### Computed mean nearest-neighbour distance and lattice parameter b of selected crystals of space group Cm

The table lists the mean nearest-neighbour distance and lattice parameter b of 21 crystals of space group Cm, calculated with Tersoff in LAMMPS. The mean atomic mass is not a result of the calculations but follows directly from the chemical formula.

```
crystal  mean nearest-neighbour distance (Å)  mean atomic mass (u)   b (Å)
SiGe11                                 2.432                    69  3.9867
SiGe7                                  2.425                    67  3.9800
Si3Ge13                                2.422                    64  3.9696
SiGe3                                  2.405                    61  3.9598
Si3Ge5                                 2.398                    56  3.9428
Si5Ge7                                 2.394                    54  3.9369
Si5Ge3                                 2.375                    45  3.9038
Si7Ge5                                 2.375                    47  3.9062
Si3Ge2                                 2.372                    46  3.9066
Si9Ge5                                 2.372                    44  3.8982
Si5Ge2                                 2.364                    41  3.8869
Si3Ge                                  2.363                    39  3.8831
Si5Ge                                  2.363                    36  3.9263
Si13Ge3                                2.361                    36  3.8720
Si7Ge                                  2.356                    34  3.8616
Si9Ge                                  2.356                    33  3.8578
Si11Ge                                 2.354                    32  3.8549
Si13Ge                                 2.354                    31  3.8531
Si9C                                   2.168                    26  3.6248
Si7C                                   2.115                    26  3.5380
Si5C3                                  1.845                    22  3.1833
```

Across the table, mean nearest-neighbour distance and mean atomic mass tend to increase together: crystals with a larger mean nearest-neighbour distance mostly have a higher mean atomic mass. Si5Ge3 and Si3Ge2 run counter to this trend. The mean nearest-neighbour distance is 2.375 Å for Si5Ge3 and 2.372 Å for Si3Ge2, whereas the mean atomic mass is 45 u and 46 u, so that the mean atomic mass of Si5Ge3 is lower despite its larger mean nearest-neighbour distance. SiGe11 has the largest mean nearest-neighbour distance in the table (2.432 Å), and Si5C3 the smallest mean nearest-neighbour distance (1.845 Å).